## Table of volume per atom, formation energy and density for crystals that contain aluminium

Here are 16 crystals that contain aluminium with their volume per atom, formation energy and density. The values come from rev-vdW-DF2 calculations run in CP2K. Mean atomic mass comes from the formula alone, not from the calculations.

| crystal | volume per atom (Å³) | formation energy (eV/atom) | density (g/cm³) | mean atomic mass (u) |
|---|---|---|---|---|
| Al2GaInN4 (P-42m) | 12.1 | -0.86 | 5.041 | 36.82 |
| Al5InN6 (P3m1) | 11.4 | -1.30 | 4.034 | 27.81 |
| AlGaIn2As4 (I-4) | 26.4 | -0.30 | 4.919 | 78.25 |
| Al6Se5S (Cm) | 24.7 | -0.81 | 3.295 | 49.07 |
| TiAlRu (Amm2) | 15.4 | -0.40 | 6.309 | 58.64 |
| Ti3Ta3Al2C4 (P-3m1) | 12.9 | -0.82 | 8.435 | 65.70 |
| AlGa2Sb2As (C222_1) | 27.9 | -0.22 | 4.816 | 80.81 |
| TiNbAlC (P-6m2) | 14.1 | -0.71 | 5.276 | 44.94 |
| Al4Sb3N (P-43m) | 23.7 | -0.21 | 4.272 | 60.90 |
| Al3Ga2B3N8 (Pm) | 9.0 | -1.02 | 4.196 | 22.80 |
| Hf2AlC (P6_3/mmc) | 16.4 | -0.83 | 10.000 | 98.99 |
| LaAlPb (I4_1md) | 28.5 | -0.37 | 7.254 | 124.36 |
| YAl2N3 (Immm) | 10.8 | -1.37 | 4.743 | 30.82 |
| Rb2AlTlCl6 (P4/mmm) | 31.5 | -1.60 | 3.240 | 61.50 |
| Al3Pd2 (P-3m1) | 16.2 | -0.74 | 6.025 | 58.76 |
| Hf3Ti3Al2C4 (P-3m1) | 14.0 | -0.87 | 7.729 | 65.09 |

As a rule, though with exceptions, the volume per atom is larger where the mean atomic mass is higher. Compare Ti3Ta3Al2C4 and Al6Se5S: Ti3Ta3Al2C4 has a mean atomic mass of 65.70 u and Al6Se5S one of 49.07 u, so Ti3Ta3Al2C4 has the higher mean atomic mass. Its volume per atom is smaller, though: 12.9 Å³ for Ti3Ta3Al2C4, 24.7 Å³ for Al6Se5S. Rb2AlTlCl6 has the largest volume per atom in the table at 31.5 Å³, and Al3Ga2B3N8 the smallest at 9.0 Å³. Calculations like these don't tell us whether all of these crystals can actually be made. Some of them exist only on paper.